This table summarises the density, band gap, mean nearest-neighbour distance and maximum zone-centre phonon frequency without LO shift of 14 crystals that contain sulfur. The values are not measured but were calculated with PBEsol in Quantum ESPRESSO 7.5.

```
crystal	structure	density (g/cm³)	band gap (eV)	mean nearest-neighbour distance (Å)	max. phonon at Γ, no LO shift (cm⁻¹)
MgS	NiAs type	2.68	3.345	2.5954	410.76
K2S	antifluorite	1.88	2.372	3.1651	168.91
SiS2	P3_221	2.43	2.232	2.1435	535.00
KYS2	R-3m	3.20	2.169	2.8386	269.15
LiAlS2	R3m	2.09	1.555	2.2279	564.51
Li2Mg2CS	P4mm	1.88	1.171	2.1931	512.63
Na3LiS4	P-6m2	2.06	1.054	2.4771	464.18
Ag3AsS3	R3c	5.74	0.795	2.3526	356.44
RuS2	Pnnm	6.11	0.661	2.2671	483.57
AlPbS2F	P4/mmm	6.13	0.201	2.3162	464.39
InS	rock salt	5.61	0.000	2.7903	132.99
LaS	rock salt	5.80	0.000	2.9031	268.21
Co2SO	P-6m2	6.90	0.000	2.1501	433.58
HfSiS	P4/nmm	8.11	0.000	2.5836	374.04
```

In general, the band gap decreases as the density increases, although the correspondence is not strict. MgS departs from this tendency. Its density is higher than that of Li2Mg2CS (2.68 g/cm³ against 1.88 g/cm³), yet its band gap is larger (3.345 eV against 1.171 eV). The mean density is 2.01 g/cm³ among the 3 crystals that contain lithium and 4.96 g/cm³ among those that do not.